Below are 11 crystals of space group P3m1 that contain selenium. For each one, the table shows the mean nearest-neighbour distance and elastic constant C11 that come out of our PET-OMat-S calculations in UPET 0.3.1.

<table>
<tr><th>crystal</th><th>mean nearest-neighbour distance (Å)</th><th>C11 (GPa)</th></tr>
<tr><td>Mg4Cd4Te7Se</td><td>2.7751</td><td>54</td></tr>
<tr><td>Cd6Te2SeS3</td><td>2.6373</td><td>64</td></tr>
<tr><td>CaZn3SeS3</td><td>2.4064</td><td>79</td></tr>
<tr><td>Cd2HgSeS2</td><td>2.5963</td><td>75</td></tr>
<tr><td>Hg2SeS</td><td>2.6287</td><td>64</td></tr>
<tr><td>Mg6TeSe4S</td><td>2.5829</td><td>68</td></tr>
<tr><td>CdHgSeS</td><td>2.6223</td><td>67</td></tr>
<tr><td>Zn4Se3S</td><td>2.4353</td><td>96</td></tr>
<tr><td>Hg6Se5S</td><td>2.6847</td><td>62</td></tr>
<tr><td>Zn3SeS2</td><td>2.3764</td><td>114</td></tr>
<tr><td>Zn3Cd3SeS5</td><td>2.4220</td><td>86</td></tr>
</table>

The elastic constant C11 runs from 54 GPa for Mg4Cd4Te7Se up to 114 GPa for Zn3SeS2. The table shows a clear tendency. Crystals whose mean nearest-neighbour distance is larger mostly have an elastic constant C11 that is lower. Zn4Se3S breaks this: its mean nearest-neighbour distance is 2.4353 Å against 2.4064 Å for CaZn3SeS3, so it has the larger mean nearest-neighbour distance, yet its elastic constant C11 of 96 GPa is higher than the 79 GPa of CaZn3SeS3.